We calculated the elastic constant C13 and elastic constant C33 for 14 elemental crystals with PBEsol in VASP 6.6.1. The results are given in the table.

```
crystal        C13 (GPa)  C33 (GPa)
Rb (hcp)             1.5          6
K (hcp)              1.7          7
Sb (R-3m)           27.7         52
In (hcp)            38.4         63
Mg (R-3m)           20.8         68
Mg (P6_3/mmc)       22.0         71
P (R-3m)            25.6         82
Se (P3_121)         28.6        103
Au (P6_3/mmc)      142.3        224
Ti (P6/mmm)         57.8        261
B (R-3m)            47.0        612
Fe (hcp)           166.6        665
Re (hcp)           245.9        718
Os (hcp)           250.1        892
```

The table showed a tendency for the elastic constant C13 to be higher in crystals whose elastic constant C33 was higher. Comparing P with In gave a counterexample. The elastic constant C33 of P, 82 GPa, was higher than that of In, 63 GPa, whereas its elastic constant C13, 25.6 GPa, was lower than the 38.4 GPa found for In. Reading down the column, we found the highest elastic constant C13 for Os (250.1 GPa) and the lowest elastic constant C13 for Rb (1.5 GPa).